This table reports calculated elastic constant C11 and elastic constant C13 for 13 crystals of space group R-3m. The calculations used PET-OMat-S in UPET.

| crystal | C11 (GPa) | C13 (GPa) |
|---|---|---|
| HfCo3 | 230.49 | 106.82 |
| GaPb6Bi | 43.91 | 30.65 |
| TiAl4Co | 69.84 | 84.54 |
| CoRu4 | 496.56 | 114.85 |
| In2FeCu4Mo | 194.77 | 83.91 |
| AgMo | 208.65 | 84.20 |
| Ru6GeAs | 363.78 | 139.09 |
| Al2Ni3P | 233.67 | 102.00 |
| AuSbS2 | 87.33 | 53.06 |
| Co2NiIr | 408.54 | 94.73 |
| CrFe3 | 230.23 | 4.43 |
| Co3Cu3Sn2 | 183.88 | 82.96 |
| Fe2Co3Ni3 | 304.86 | 86.27 |

The elastic constant C11 ranges from 43.91 GPa for GaPb6Bi to 496.56 GPa for CoRu4. Across the table, elastic constant C13 and elastic constant C11 tend to increase together: crystals with a higher elastic constant C13 mostly have a higher elastic constant C11. Comparing TiAl4Co with CrFe3 gives a counterexample. The elastic constant C13 of TiAl4Co (84.54 GPa) exceeds that of CrFe3 (4.43 GPa), while the elastic constant C11 of TiAl4Co (69.84 GPa) is lower than that of CrFe3 (230.23 GPa).